## Table of density, shear modulus, mean nearest-neighbour distance and bulk modulus for crystals of three elements

The table below lists the density, shear modulus, mean nearest-neighbour distance and bulk modulus of 13 crystals of three elements, all calculated with revPBE in GPAW.

| crystal | density (g/cm³) | shear modulus (GPa) | mean nearest-neighbour distance (Å) | bulk modulus (GPa) |
|---|---|---|---|---|
| VAlFe2 (Heusler) | 6.6 | 135 | 2.489 | 209.46 |
| GaAlN2 (P-4m2) | 4.5 | 105 | 1.941 | 181.84 |
| GaAlP2 (P3m1) | 3.1 | 46 | 2.403 | 77.38 |
| YNiBi (half-Heusler) | 8.5 | 47 | 2.826 | 75.92 |
| Al3As2P (Imm2) | 3.1 | 42 | 2.434 | 69.49 |
| GaAlAs2 (P3m1) | 4.2 | 38 | 2.503 | 61.62 |
| LiZnP (half-Heusler) | 3.5 | 48 | 2.515 | 60.55 |
| Al2SbAs (P-4m2) | 3.8 | 33 | 2.574 | 54.69 |
| Al2SbAs (P3m1) | 3.8 | 32 | 2.559 | 53.72 |
| Mg4GeSn (P4/mmm) | 3.2 | 30 | 2.861 | 43.06 |
| InAlSb2 (P-4m2) | 4.8 | 24 | 2.763 | 40.94 |
| LiInTe2 (P-4m2) | 4.5 | 11 | 2.819 | 23.16 |
| TlPbI3 (cubic perovskite) | 4.9 | 5 | 3.496 | 12.93 |

In this set, VAlFe2 stands at the top in bulk modulus, with 209.46 GPa, and TlPbI3 at the bottom, with 12.93 GPa. In general, the bulk modulus is higher where the shear modulus is higher, with some exceptions. A case that does not fit is that of LiZnP and GaAlP2. The shear modulus is 48 GPa for LiZnP and 46 GPa for GaAlP2, and the bulk modulus is 60.55 GPa and 77.38 GPa, so the crystal with the higher shear modulus here has the lower bulk modulus.

Volumes calculated with revPBE tend to be slightly larger than measured values, which makes the resulting densities slightly too low.